**Point defects in crystals that contain zirconium: calculated substitution energy, distance to the site's neighbours and change in volume per atom**

For 21 point defects in crystals that contain zirconium, the table gives the substitution energy, distance to the site's neighbours and change in volume per atom. These values come from calculations with PET-OMAD-S, carried out in UPET 0.3.1.

| crystal | crystal structure | defect | substitution energy (eV) | mean distance to neighbours (Å) | change in volume (%) |
|---|---|---|---|---|---|
| Zr4Al2CS | P-3m1 | N-doped, cell of 32 atoms | -2.17 | 2.2848 | -0.7 |
| ZrTa5C6 | P-3m1 | N-doped, cell of 48 atoms | -1.14 | 2.2772 | -0.1 |
| ScZr2InN4 | R3m | Ga-doped, cell of 32 atoms | -0.46 | 2.2180 | -1.4 |
| ZrTiSi4 | F222 | Nb-doped, cell of 36 atoms | -0.26 | 2.6949 | -1.1 |
| Zr3NbC2N2 | R-3m | Ta-doped, cell of 32 atoms | -0.20 | 2.2371 | -0.1 |
| ZrTi2 | P-6m2 | Mo-doped, cell of 36 atoms | 0.07 | 2.8704 | -1.0 |
| Zr4C3N | R-3m | P-doped, cell of 32 atoms | 0.09 | 2.4479 | 2.4 |
| ZrSiS | P4/nmm | Hf-doped, −2.4% biaxial strain in the (001) plane, cell of 24 atoms | 0.23 | 2.6999 | -0.2 |
| ZrHfMo4 | F-43m | Ta-doped, cell of 24 atoms | 0.47 | 3.1209 | -0.9 |
| ZrAl3 | I4/mmm | Cd-doped, cell of 36 atoms | 0.76 | 2.9418 | 0.8 |
| ScZrAgSe4 | Imma | N-doped, cell of 56 atoms | 0.84 | 2.1129 | -1.8 |
| ZrBeB | P-6m2 | Sc-doped, cell of 24 atoms | 0.85 | 2.6194 | 0.0 |
| CaZrPt6 | P4/mmm | Ta-doped, cell of 32 atoms | 0.95 | 2.7701 | -0.4 |
| Zr3HfC4 | Pm-3m | W-doped, cell of 32 atoms | 1.40 | 2.2505 | -1.5 |
| ZrAs | P6_3/mmc | Sn-doped, cell of 32 atoms | 1.46 | 2.8908 | 1.2 |
| ZrHfAl4C5 | R3m | Si-doped, cell of 33 atoms | 1.50 | 2.5301 | 3.0 |
| Zr3TiC4 | Pm-3m | B-doped, cell of 32 atoms | 1.51 | 2.3358 | 0.8 |
| ZrSiC2 | P3m1 | Bi-doped, cell of 36 atoms | 2.73 | 2.2633 | 3.1 |
| ZrHfCN | P3m1 | Se-doped, cell of 36 atoms | 3.31 | 2.4963 | 3.6 |
| Zr4CN3 | P2/m | Se-doped, cell of 32 atoms | 3.40 | 2.5052 | 4.3 |
| Zr3TiN4 | P4/mmm | P-doped, cell of 32 atoms | 3.54 | 2.4031 | 3.7 |

Of all the crystals listed, P-doped Zr3TiN4 has the highest substitution energy (3.54 eV) and N-doped Zr4Al2CS the lowest (-2.17 eV). On the whole, crystals with a larger change in volume per atom also have a higher substitution energy, though the pattern is not without exceptions. N-doped ZrTa5C6 does not fit this tendency: its change in volume per atom is larger than that of N-doped ScZrAgSe4 (-0.1 % against -1.8 %), yet its substitution energy is lower (-1.14 eV against 0.84 eV). We see the same kind of departure with Ta-doped Zr3NbC2N2 and W-doped Zr3HfC4. Here the change in volume per atom is larger for Ta-doped Zr3NbC2N2 (-0.1 %) than for W-doped Zr3HfC4 (-1.5 %), and still the substitution energy of Ta-doped Zr3NbC2N2 is lower, at -0.20 eV as opposed to 1.40 eV for W-doped Zr3HfC4. The defects carry no charge, and the energies assume that atoms are exchanged with the pure elements.